Every value in the table below is a calculated one: the unnamed code was used with PBE+D3(BJ) to obtain the change in volume per atom, density of states near the Fermi level and distance to the site's neighbours of 10 point defects in crystals that contain sulfur.

```
crystal     crystal structure                                         defect  change in volume (%)  DOS within 0.4 eV of the Fermi level (states/eV per atom)  mean distance to neighbours (Å)
NbWSe2S2                 P3m1                                       12.5% Bi                   1.5                                                       0.30                            3.022
Ge5Se3S7                 P3m1                     Te-doped, cell of 60 atoms                   0.6                                                       0.17                            2.783
NbW2Se2S4                  Cm                                       12.5% Cl                   0.5                                                       0.19                            2.498
TaMoSeS3                 P3m1                     As-doped, cell of 24 atoms                   0.2                                                       0.38                            2.609
NbWS4                   P-6m2                                         25% Ta                   0.1                                                       0.35                            2.446
Nb2W2Se3S5               P3m1                     As-doped, cell of 36 atoms                   0.1                                                       0.39                            2.583
GeSeS                    P3m1                                        5.56% P                  -0.6                                                       0.24                            2.422
VWSeS3                   P3m1                     As-doped, cell of 24 atoms                  -1.0                                                       0.48                            2.557
Pd2Te2SeS                P3m1                      N-doped, cell of 36 atoms                  -1.8                                                       0.47                            2.216
NbMoS4                  P-6m2  25% N, +3% biaxial strain in the (0001) plane                  -7.9                                                       0.14                            2.084
```

If you sort the table by change in volume per atom, you will find that a larger change in volume per atom generally means a larger distance to the site's neighbours. Look at NbW2Se2S4 with 12.5% Cl and As-doped Nb2W2Se3S5 to see that the rule is not strict: NbW2Se2S4 with 12.5% Cl has a larger change in volume per atom (0.5 % against 0.1 %), but a smaller distance to the site's neighbours (2.498 Å against 2.583 Å). Another exception is found with NbWS4 with 25% Ta and As-doped VWSeS3. NbWS4 with 25% Ta has the larger change in volume per atom of the two (0.1 % against -1.0 %), yet its distance to the site's neighbours is smaller than that of As-doped VWSeS3 (2.446 Å against 2.557 Å).